## Calculated elastic constant C44, bulk modulus and elastic constant C13 for crystals that contain germanium

The 16 crystals that contain germanium in the following table were each treated with SevenNet-l3i5+D3(BJ) in SevenNet, and the table shows the calculated elastic constant C44, bulk modulus and elastic constant C13.

| crystal | structure | C44 (GPa) | bulk modulus (GPa) | C13 (GPa) |
|---|---|---|---|---|
| Hf2SiGeO8 | I-4 | 77.82 | 235.41 | 156 |
| ZrHfGe2O8 | I-4 | 71.99 | 220.39 | 145 |
| Zr2SiGeO8 | I-4m2 | 79.54 | 206.69 | 144 |
| ZrHfGe2O8 | I-4m2 | 80.94 | 205.24 | 139 |
| ZrGeO4 | I4_1/amd | 76.79 | 199.54 | 139 |
| NbInGe2O8 | I-4m2 | 56.56 | 191.15 | 136 |
| Zn2GeSnO6 | R3 | 77.11 | 187.19 | 119 |
| SiGeSn2O8 | I-4 | 32.03 | 178.52 | 118 |
| Ge5SnN8 | I-4 | 118.56 | 175.89 | 146 |
| MgCdGe2O6 | R3 | 52.55 | 161.87 | 87 |
| Zn4SiGeO8 | I-4 | 60.43 | 124.77 | 109 |
| CeCuGeH | P-3m1 | 47.00 | 107.69 | 81 |
| Li2AlGaGe2 | R3m | 27.87 | 70.30 | 46 |
| CdAg2GeSe4 | I-42m | 11.58 | 52.21 | 47 |
| SiGeS4 | P-4m2 | 9.64 | 27.67 | 11 |
| Cs2GeI3Cl3 | R3m | 4.14 | 13.04 | 8 |

The highest elastic constant C44 here is that of Ge5SnN8, 118.56 GPa, and the lowest is found for Cs2GeI3Cl3, 4.14 GPa. Crystals with a higher elastic constant C44 tend to have a higher elastic constant C13 as well, although the trend is not perfect.

Compare ZrHfGe2O8 (I-4m2) with ZrHfGe2O8 (I-4): ZrHfGe2O8 (I-4m2) has the higher elastic constant C44 (80.94 GPa against 71.99 GPa) but the lower elastic constant C13 (139 GPa against 145 GPa). Comparing MgCdGe2O6 with SiGeSn2O8 gives another counter-example: the elastic constant C44 of MgCdGe2O6 is 52.55 GPa and that of SiGeSn2O8 is 32.03 GPa, so MgCdGe2O6 has the higher elastic constant C44, but its elastic constant C13 is lower, at 87 GPa against 118 GPa. Averaged over the 10 crystals that contain oxygen, the elastic constant C44 is 66.58 GPa. The remaining crystals average 36.47 GPa. Calculations of this kind do not tell us whether all of these crystals can actually be made, and some of them exist only on paper.